## Computed lattice parameter b and minimum direct gap for a set of crystals of space group Amm2

The table below lists the lattice parameter b and minimum direct gap of 11 crystals of space group Amm2, all calculated with LDA+U in SIESTA.

```
crystal    b (Å)  minimum direct gap (eV)
HfTiSn2O6   5.68                      2.0
Li8ZrSnO8   8.12                      3.2
Mg2CrMoO8   5.59                      2.8
TiSnPb2O6   5.67                      2.1
Ba2TiSnO6   5.72                      2.2
Ca2TiSnO6   5.55                      3.5
Li8GeSnO8   7.93                      3.2
HfTiGe2O6   5.60                      2.5
Li8TiSnO8   7.99                      3.4
Li8SiSnO8   7.79                      3.4
Li8SnPbO8   8.21                      1.8
```

Knowing the minimum direct gap of a crystal here tells us little about its lattice parameter b, since the two do not appear to be related in any clear way.

A word of caution is in order. Such calculations do not establish that all of these crystals can be made, and some exist only on paper.